The values in the following table, the minimum direct gaps of 6 crystals that contain barium, were obtained from PBEsol+D3 calculations in GPAW 26.7.0. The geometries were taken from an earlier relaxation with PBEsol, a method different from the one used here. The mean atomic mass needs no calculation of the crystal, since it follows from the formula alone.

```
crystal              minimum direct gap (eV)  mean atomic mass (u)
BaMg2Sb2 (P-3m1)                        1.53                    86
Ba2ZnN2 (I4/mmm)                        0.42                    74
Ba2LiInO4 (P4/mmm)                      1.89                    58
BaSr2Sn3O9 (P4/mmm)                     1.89                    54
BaCO3 (R-3c)                            4.32                    39
BaSi6N8 (Imm2)                          3.59                    28
```

The minimum direct gap ranges from 0.42 eV for Ba2ZnN2 up to 4.32 eV for BaCO3. The minimum direct gap and the mean atomic mass largely run against each other: a larger minimum direct gap usually comes with a lower mean atomic mass. Not every pair fits, however. Compared with Ba2ZnN2, BaMg2Sb2 has the larger minimum direct gap, 1.53 eV against 0.42 eV, and still its mean atomic mass of 86 u is higher than the 74 u of Ba2ZnN2.